## Minimum direct gap, surface energy, ionisation energy and electron affinity for a set of films with (110) faces

For 15 films with (110) faces, the minimum direct gap, surface energy, ionisation energy and electron affinity were calculated with r2SCAN using GPAW 26.7.0. The results are given below.

| crystal | crystal structure | film | minimum direct gap (eV) | surface energy (J/m²) | ionisation energy (eV) | electron affinity (eV) |
|---|---|---|---|---|---|---|
| SiGeO4(110) | C222_1 | 10.0 Å | 4.6 | 1.21 | 8.37 | 3.9 |
| Cs2SiF6(110) | Fm-3m | 12.5 Å | 7.5 | 0.19 | 8.16 | 0.7 |
| ZnS(110) | zinc blende | 3.8 Å | 3.3 | 0.44 | 6.32 | 3.0 |
| MgSe(110) | zinc blende | 6.3 Å | 3.4 | 0.57 | 6.13 | 2.9 |
| ZnSe(110) | zinc blende | 10.0 Å | 2.3 | 0.43 | 5.95 | 3.6 |
| BP(110) | zinc blende | 16.0 Å | 1.7 | 2.09 | 5.68 | 5.1 |
| CsCl(110) | CsCl type | 11.2 Å | 5.2 | 0.18 | 5.67 | 0.5 |
| AlAs(110) | zinc blende | 10.1 Å | 1.6 | 0.86 | 5.62 | 4.4 |
| HgSe(110) | zinc blende | 17.4 Å | 0.4 | 0.19 | 5.49 | 5.1 |
| CuCl(110) | zinc blende | 9.4 Å | 1.4 | 0.07 | 5.36 | 3.9 |
| AlN(110) | zinc blende | 4.7 Å | 2.7 | 2.60 | 5.30 | 3.2 |
| InSb(110) | zinc blende | 11.7 Å | 0.9 | 0.45 | 4.75 | 3.9 |
| SrS(110) | rock salt | 16.9 Å | 2.5 | 0.93 | 4.27 | 1.8 |
| Ba2S3(110) | I4_1md | 6.2 Å | 2.0 | 0.53 | 4.13 | 2.1 |
| TiRuTe(110) | half-Heusler | 8.6 Å | 0.4 | 1.38 | 4.09 | 3.7 |

The electron affinity varies without clear dependence on the surface energy in this table. AlN(110) shows the highest surface energy, 2.60 J/m², while CuCl(110) shows the lowest surface energy, 0.07 J/m².